## Table of minimum direct gaps for crystals that contain phosphorus

Listed here are 8 crystals that contain phosphorus with their minimum direct gaps. The values were calculated with PBE+D3, using SIESTA. Before these calculations, the structures were relaxed with r2SCAN. The mean atomic mass is not a calculated result but follows directly from the formula.

```
crystal     structure  minimum direct gap (eV)  mean atomic mass (u)
Cu3PSe4        Pmn2_1                     0.21                    67
HgP2           P2_1/c                     0.36                    88
In8AsP7            Cm                     0.58                    76
CdP2           P2_1/c                     0.59                    58
ZnP2           P2_1/c                     0.77                    42
CaCd2P2         P-3m1                     0.98                    65
Mg3P2           Pn-3m                     1.20                    27
AlGa2In3P6         Cm                     1.23                    58
```

No crystal in the table exceeds the minimum direct gap of AlGa2In3P6, which is 1.23 eV, and none falls below that of Cu3PSe4, which is 0.21 eV. Crystals with a larger minimum direct gap tend to have a lower mean atomic mass, although the relation is not strict.

Compared with CdP2, CaCd2P2 has the larger minimum direct gap (0.98 eV against 0.59 eV) and yet the higher mean atomic mass (65 u against 58 u). The minimum direct gap decreases steadily along the series ZnP2 0.77 eV, CdP2 0.59 eV, HgP2 0.36 eV, in which one element is replaced by the next below it in its group.